# Band gaps of crystals of space group P-4m2

For 14 crystals of space group P-4m2, the table gives the band gaps. These values come from calculations with r2SCAN+D3(BJ), carried out in GPAW. For the structures themselves we relied on a previous relaxation with r2SCAN. The mean atomic mass is not a calculated result. It follows directly from the formula.

| crystal | mean atomic mass (u) | band gap (eV) |
|---|---|---|
| SiGe2C | 46.3 | 0.000 |
| Ga2BiAs | 105.8 | 0.000 |
| Ge3C | 57.5 | 0.000 |
| InBSb2 | 92.3 | 0.000 |
| Si3C | 24.1 | 0.000 |
| InCuSe2 | 84.1 | 0.000 |
| In4SbAsP2 | 89.7 | 0.205 |
| GaInAs2 | 83.6 | 0.311 |
| CuInS2 | 60.6 | 0.318 |
| In2AsP | 83.9 | 0.511 |
| SiGe3 | 61.5 | 0.560 |
| Al2CS | 24.5 | 0.818 |
| Ga2AsP | 61.3 | 1.572 |
| MgBeSe2 | 47.8 | 3.307 |

We see no systematic link between the mean atomic mass and the band gap among these crystals.